## Table of crystals that contain rubidium with band gap, shear modulus and mean nearest-neighbour distance

What follows is a table of 14 crystals that contain rubidium. The band gap, shear modulus and mean nearest-neighbour distance in it were calculated at the PBE level with SIESTA.

| crystal | band gap (eV) | shear modulus (GPa) | mean nearest-neighbour distance (Å) |
|---|---|---|---|
| RbF (zinc blende) | 4.653 | 2.9 | 2.7003 |
| Rb5ICl4 (P4/mmm) | 4.036 | 5.5 | 3.3806 |
| CsRbMnF6 (F-43m) | 2.683 | 5.7 | 2.1294 |
| RbNaH2O2 (Pm) | 2.495 | 6.2 | 1.5089 |
| Cs3Rb2I3Br2 (I4/mmm) | 3.817 | 6.7 | 3.6107 |
| RbAu (CsCl type) | 0.325 | 7.5 | 3.5977 |
| Rb2MnF6 (Fm-3m) | 2.672 | 7.7 | 2.1082 |
| RbKH2 (R-3m) | 3.085 | 9.4 | 2.9222 |
| RbK3H4 (Pm-3m) | 3.096 | 10.2 | 2.9031 |
| RbLaSeO (Pmm2) | 1.187 | 11.6 | 2.6186 |
| RbF (rock salt) | 5.535 | 16.8 | 2.8603 |
| RbLiS (P6_3/mmc) | 2.424 | 17.3 | 2.8055 |
| Rb2MoO4 (spinel) | 4.285 | 18.2 | 2.1151 |
| RbF (CsCl type) | 5.961 | 20.7 | 2.9747 |

Band gap and shear modulus don't seem to be connected in any obvious way here. The shear modulus ranges from 2.9 GPa for RbF (zinc blende) up to 20.7 GPa for RbF (CsCl type). Expect the PBE band gaps to be somewhat smaller than measured ones.